I ran PBE0 calculations in VASP for 10 point defects in crystals that contain germanium, and the table gives their maximum atomic spin moment and gap between filled and empty levels. The geometries come from a prior relaxation carried out with PBEsol.

```json
[
  {"crystal": "GeSnSe4", "crystal structure": "I-4", "defect": "12.5% Al", "max. spin moment of an atom (μB)": 0.030, "gap between filled and empty levels (eV)": 0.8},
  {"crystal": "Hf2GeO6", "crystal structure": "C222", "defect": "In-doped, cell of 36 atoms", "max. spin moment of an atom (μB)": 0.188, "gap between filled and empty levels (eV)": 1.1},
  {"crystal": "ZnGeN2", "crystal structure": "R3m", "defect": "Zn vacancy, −0.8% biaxial strain in the (0001) plane, cell of 27 atoms", "max. spin moment of an atom (μB)": 0.404, "gap between filled and empty levels (eV)": 1.8},
  {"crystal": "Si2GeN4", "crystal structure": "Imma", "defect": "Ge vacancy, cell of 27 atoms", "max. spin moment of an atom (μB)": 0.485, "gap between filled and empty levels (eV)": 0.0},
  {"crystal": "Ti3GeO8", "crystal structure": "C222", "defect": "4.17% N", "max. spin moment of an atom (μB)": 0.546, "gap between filled and empty levels (eV)": 3.0},
  {"crystal": "Ge3N4", "crystal structure": "I-43d", "defect": "Ge vacancy, cell of 27 atoms", "max. spin moment of an atom (μB)": 0.572, "gap between filled and empty levels (eV)": 2.3},
  {"crystal": "Si3GeO8", "crystal structure": "C2/m", "defect": "N-doped, cell of 36 atoms", "max. spin moment of an atom (μB)": 0.603, "gap between filled and empty levels (eV)": 3.7},
  {"crystal": "GeSnO4", "crystal structure": "Cmmm", "defect": "N-doped, cell of 24 atoms", "max. spin moment of an atom (μB)": 0.639, "gap between filled and empty levels (eV)": 3.6},
  {"crystal": "Zr2SiGeO8", "crystal structure": "I-4", "defect": "Zr vacancy (site 2 of 2), cell of 23 atoms", "max. spin moment of an atom (μB)": 0.686, "gap between filled and empty levels (eV)": 0.0},
  {"crystal": "ZnCu2GeTe4", "crystal structure": "I-4", "defect": "25% Co, +0.8% biaxial strain in the (001) plane", "max. spin moment of an atom (μB)": 2.065, "gap between filled and empty levels (eV)": 0.0}
]
```

I split the table into the 5 crystals that contain oxygen and the others. The mean gap between filled and empty levels is 2.3 eV in the first group and 1.0 eV in the second. Across the table, the gap between filled and empty levels and the maximum atomic spin moment vary without a clear pattern between them.